## Calculated maximum atomic spin moment and volume per atom of crystals of space group P6_3mc that contain cobalt

We calculate the maximum atomic spin moment and volume per atom of 17 crystals of space group P6_3mc that contain cobalt with PBE+U, using VASP, and collect the results in the table below. The calculations do not produce the mean atomic mass, which follows from the chemical formula.

| crystal | max. spin moment of an atom (μB) | mean atomic mass (u) | volume per atom (Å³) |
|---|---|---|---|
| Gd8Mg3Co | 7.15 | 116 | 28.9 |
| Gd8CoHg3 | 7.06 | 160 | 27.8 |
| Gd8Al3Co | 7.02 | 116 | 26.8 |
| Gd8Ga3Co | 7.02 | 127 | 26.4 |
| Eu8Ga3Co | 6.83 | 124 | 32.0 |
| Eu8Al3Co | 6.83 | 113 | 32.7 |
| Eu3Zn4Co5Ni3 | 6.76 | 79 | 16.4 |
| MgCoIr3O8 | 2.66 | 61 | 11.8 |
| Cs3Rb3CoO4 | 2.62 | 71 | 25.2 |
| K3Na3CoO4 | 2.62 | 28 | 16.8 |
| K6CoO4 | 2.62 | 33 | 19.3 |
| Cs3K3CoO4 | 2.61 | 58 | 23.5 |
| CoAg6O4 | 2.60 | 70 | 14.4 |
| Na3Tl3CoO4 | 2.59 | 73 | 17.6 |
| Na3CoAg3O4 | 2.59 | 47 | 14.3 |
| Na3Li3CoO4 | 2.58 | 19 | 11.2 |
| Li2NbCo3O8 | 0.00 | 29 | 9.7 |

Of all crystals listed, Gd8Mg3Co shows the largest maximum atomic spin moment, at 7.15 μB, while Li2NbCo3O8 shows the smallest, at 0.00 μB. The maximum atomic spin moment and the mean atomic mass follow a common tendency, with a larger maximum atomic spin moment generally going with a higher mean atomic mass. Compared with Na3Tl3CoO4, K3Na3CoO4 has a larger maximum atomic spin moment (2.62 μB against 2.59 μB) but a lower mean atomic mass (28 u against 73 u), contrary to the trend. Crystals that contain oxygen, 10 in number, reach a mean maximum atomic spin moment of 2.35 μB, while the others reach 6.95 μB.